Results for lead-doped crystals: change in volume per atom, substitution energy and distance to the site's neighbours

Calculations with r2SCAN in the unnamed code give the change in volume per atom, substitution energy and distance to the site's neighbours of 9 lead-doped crystals, collected in the table.

| crystal | crystal structure | defect | change in volume (%) | substitution energy (eV) | mean distance to neighbours (Å) |
|---|---|---|---|---|---|
| In | I4/mmm | Pb-doped, cell of 27 atoms | 0.692 | 0.027 | 3.371 |
| La3Ga2In3Tl | P3 | Pb-doped, cell of 27 atoms | 1.846 | 0.000 | 3.285 |
| InCuTe2 | I-42d | Pb-doped, cell of 32 atoms | 1.303 | 0.917 | 3.012 |
| Co3PdSi3Ge | R3 | Pb-doped, cell of 32 atoms | 3.219 | 2.317 | 2.766 |
| InNi3Sn2 | P6/mmm | Pb-doped, cell of 36 atoms | 0.515 | 0.788 | 2.664 |
| InNi | P6/mmm | Pb-doped, cell of 36 atoms | 0.429 | 0.473 | 2.634 |
| SrSc2O4 | Cmcm | Pb-doped, cell of 42 atoms | 2.251 | 7.921 | 2.331 |
| Sc3GaO6 | R-3 | Pb-doped, cell of 40 atoms | 3.864 | 8.348 | 2.291 |
| GaAgO2 | R-3m | Pb-doped, cell of 52 atoms | 3.065 | 4.253 | 2.204 |

Crystals with a larger change in volume per atom tend to have a higher substitution energy as well. Compared with Pb-doped InNi3Sn2, Pb-doped La3Ga2In3Tl has a larger change in volume per atom, 1.846 % against 0.515 %, and nevertheless a lower substitution energy, 0.000 eV against 0.788 eV.

Pb-doped Co3PdSi3Ge and Pb-doped SrSc2O4 break the trend as well: the change in volume per atom of Pb-doped Co3PdSi3Ge is larger (3.219 % against 2.251 %), while its substitution energy is lower (2.317 eV against 7.921 eV). The mean change in volume per atom is 0.957 % among the 5 crystals that contain indium and 3.100 % among the others. Each defect is neutral. The reference for exchanged atoms is the corresponding pure element.